## Defect formation energy and maximum shift of a host atom in a set of point defects in crystals that contain platinum

The values in the following table are defect formation energy and maximum shift of a host atom for 11 point defects in crystals that contain platinum, all computed with SevenNet-l3i5 in SevenNet 0.13.0.

```json
[
  {"crystal": "Ca2PtO4", "crystal structure": "Pbam", "defect": "Pt-on-Ca antisite, cell of 28 atoms", "defect formation energy (eV)": 6.1, "max. shift of a host atom (Å)": 0.3},
  {"crystal": "PtSi", "crystal structure": "Pnma", "defect": "Si-on-Pt antisite, cell of 32 atoms", "defect formation energy (eV)": 3.4, "max. shift of a host atom (Å)": 0.2},
  {"crystal": "Al5NiPt2Ru2", "crystal structure": "P4mm", "defect": "Al vacancy (next to 6 Al, 4 Pt and 4 Ru), cell of 39 atoms", "defect formation energy (eV)": 2.9, "max. shift of a host atom (Å)": 0.1},
  {"crystal": "PtOsO4", "crystal structure": "Cmmm", "defect": "O interstitial, cell of 25 atoms", "defect formation energy (eV)": 2.1, "max. shift of a host atom (Å)": 0.6},
  {"crystal": "PdPtSi2", "crystal structure": "Pmn2_1", "defect": "Si-on-Pd antisite, cell of 32 atoms", "defect formation energy (eV)": 2.0, "max. shift of a host atom (Å)": 0.2},
  {"crystal": "PtS", "crystal structure": "P4_2/mmc", "defect": "S-on-Pt antisite, −1% biaxial strain in the (001) plane, cell of 32 atoms", "defect formation energy (eV)": 1.9, "max. shift of a host atom (Å)": 0.1},
  {"crystal": "LiZn3CdPt3", "crystal structure": "P-4m2", "defect": "Zn vacancy (next to 2 Cd, 2 Li, 6 Pt and 2 Zn), cell of 31 atoms", "defect formation energy (eV)": 1.6, "max. shift of a host atom (Å)": 0.3},
  {"crystal": "SrPtAs", "crystal structure": "P6_3/mmc", "defect": "Pt vacancy, cell of 23 atoms", "defect formation energy (eV)": 0.9, "max. shift of a host atom (Å)": 0.2},
  {"crystal": "Rb2PtI6", "crystal structure": "Fm-3m", "defect": "I interstitial, cell of 37 atoms", "defect formation energy (eV)": 0.7, "max. shift of a host atom (Å)": 0.0},
  {"crystal": "Pt6SiGe2", "crystal structure": "P-62m", "defect": "Si-on-Pt antisite (11-fold site), cell of 27 atoms", "defect formation energy (eV)": 0.2, "max. shift of a host atom (Å)": 1.2},
  {"crystal": "PtSn", "crystal structure": "NiAs type", "defect": "O interstitial, cell of 33 atoms", "defect formation energy (eV)": 0.0, "max. shift of a host atom (Å)": 0.3}
]
```

The defect formation energy is highest for the Pt-on-Ca antisite in Ca2PtO4, with 6.1 eV, and lowest for the O interstitial in PtSn, with 0.0 eV. Across these crystals, the defect formation energy does not follow the maximum shift of a host atom in any obvious way. The defects are neutral, and their energies are for atoms exchanged with the pure elements.